Maximum atomic spin moment and gap between filled and empty levels of point defects in crystals that contain tellurium

This table holds calculated values of the maximum atomic spin moment and gap between filled and empty levels for 10 point defects in crystals that contain tellurium. All calculations used PBE and were run in CP2K. We did not relax the structures with the same method: that step was done with PBEsol.

| crystal | crystal structure | defect | max. spin moment of an atom (μB) | gap between filled and empty levels (eV) |
|---|---|---|---|---|
| TiRuTe | half-Heusler | Ti vacancy, cell of 23 atoms | 0.000 | 0.000 |
| GeBi2Te4 | – | Cd-doped, sheet, cell of 28 atoms | 0.111 | 0.000 |
| Zn2Cd2TeSe3 | P3m1 | Cd vacancy (next to 4 Se), cell of 31 atoms | 0.000 | 0.000 |
| CaY2Te2Se2 | P2/m | As-doped, cell of 28 atoms | 0.631 | 0.233 |
| In2CuAgTe4 | I-4 | Ti-doped, cell of 32 atoms | 1.061 | 0.000 |
| Ba2GeTe2Se2 | P2_1/m | Bi-doped, cell of 28 atoms | 0.713 | 0.117 |
| Bi2Te3 | – | 7.14% Si, sheet | 0.157 | 0.089 |
| Cd5Te4Se | R3m | Mn-doped, cell of 30 atoms | 4.756 | 0.501 |
| MnZnTe2 | P-4m2 | Mn-on-Zn antisite, cell of 32 atoms | 4.687 | 1.075 |
| CdHgTeS | P3m1 | Cd vacancy, +0.8% biaxial strain in the (0001) plane, cell of 35 atoms | 0.000 | 0.000 |

In most cases, the crystal with the larger maximum atomic spin moment also has the larger gap between filled and empty levels. An example that does not fit is Ti-doped In2CuAgTe4, whose maximum atomic spin moment (1.061 μB) is larger than that of Bi2Te3 with 7.14% Si (0.157 μB), although its gap between filled and empty levels (0.000 eV) is smaller than that of Bi2Te3 with 7.14% Si (0.089 eV). Compare Mn-doped Cd5Te4Se (maximum atomic spin moment 4.756 μB, gap between filled and empty levels 0.501 eV) with the Mn-on-Zn antisite in MnZnTe2 (maximum atomic spin moment 4.687 μB, gap between filled and empty levels 1.075 eV): close in the first, clearly apart in the second.